Calculated with WC in SIESTA: minimum direct gap, volume per atom and effective electron mass of 8 crystals of space group Cmmm. No calculation went into the mean atomic mass. It is taken from the formula.

| crystal | minimum direct gap (eV) | volume per atom (Å³) | mean atomic mass (u) | electron mass (mₑ) |
|---|---|---|---|---|
| Sr2Cl2O | 3.7 | 22.930 | 52.4 | 0.628 |
| SrCaZr2O6 | 3.2 | 13.425 | 40.6 | 0.517 |
| LiAg2Br3 | 2.8 | 22.712 | 77.1 | 0.210 |
| Ba3ZrTi2O9 | 2.2 | 13.270 | 49.5 | 0.584 |
| BaSr2Ti3O9 | 2.0 | 12.063 | 40.0 | 0.538 |
| TaAlO4 | 1.8 | 10.355 | 45.3 | 0.834 |
| InTl2I3 | 1.3 | 35.449 | 150.7 | 0.270 |
| TiSiO4 | 1.0 | 9.169 | 23.3 | 0.801 |

As a rule, where the mean atomic mass is higher, the volume per atom is larger too. Against the trend, LiAg2Br3 has a higher mean atomic mass than Sr2Cl2O, 77.1 u against 52.4 u, and a volume per atom that is smaller, 22.712 Å³ against 22.930 Å³. The volume per atom ranges from 9.169 Å³ for TiSiO4 to 35.449 Å³ for InTl2I3. Such calculations leave open whether all of these crystals can be made. Some of them exist only on paper.